**Calculated gap between filled and empty levels and maximum atomic spin moment for point defects in crystals that contain oxygen**

The table lists the gap between filled and empty levels and maximum atomic spin moment of 9 point defects in crystals that contain oxygen, calculated with HSE06@PBE in GPAW 26.7.0. The calculations start from structures previously relaxed with PBEsol.

```json
[
  {"crystal": "Al2O3", "crystal structure": "C2/m", "defect": "5.56% N", "gap between filled and empty levels (eV)": 3.5, "max. spin moment of an atom (μB)": 0.28},
  {"crystal": "MgSiO3", "crystal structure": "C2/m", "defect": "N-doped, cell of 30 atoms", "gap between filled and empty levels (eV)": 2.7, "max. spin moment of an atom (μB)": 0.28},
  {"crystal": "GeO2", "crystal structure": "P4_12_12", "defect": "F interstitial, cell of 25 atoms", "gap between filled and empty levels (eV)": 2.6, "max. spin moment of an atom (μB)": 0.37},
  {"crystal": "LaTaO4", "crystal structure": "Cmc2_1", "defect": "Ru-doped, cell of 24 atoms", "gap between filled and empty levels (eV)": 2.4, "max. spin moment of an atom (μB)": 1.89},
  {"crystal": "SiO2", "crystal structure": "C222_1", "defect": "12.5% As", "gap between filled and empty levels (eV)": 2.1, "max. spin moment of an atom (μB)": 0.33},
  {"crystal": "BPO4", "crystal structure": "I-4", "defect": "B vacancy, cell of 29 atoms", "gap between filled and empty levels (eV)": 1.5, "max. spin moment of an atom (μB)": 0.36},
  {"crystal": "YNbO4", "crystal structure": "P2/c", "defect": "12.5% N", "gap between filled and empty levels (eV)": 1.5, "max. spin moment of an atom (μB)": 0.22},
  {"crystal": "HfO2", "crystal structure": "P4_2/nmc", "defect": "Hf vacancy, +3% biaxial strain in the (001) plane, cell of 23 atoms", "gap between filled and empty levels (eV)": 1.4, "max. spin moment of an atom (μB)": 0.38},
  {"crystal": "Hf2N2O", "crystal structure": "C2/m", "defect": "Hf vacancy (next to 4 N and 3 O), cell of 29 atoms", "gap between filled and empty levels (eV)": 1.4, "max. spin moment of an atom (μB)": 0.25}
]
```

The maximum atomic spin moment is largest for Ru-doped LaTaO4 (1.89 μB) and smallest for YNbO4 with 12.5% N (0.22 μB). Ordering the crystals by gap between filled and empty levels does not produce a recognizable trend in the maximum atomic spin moment.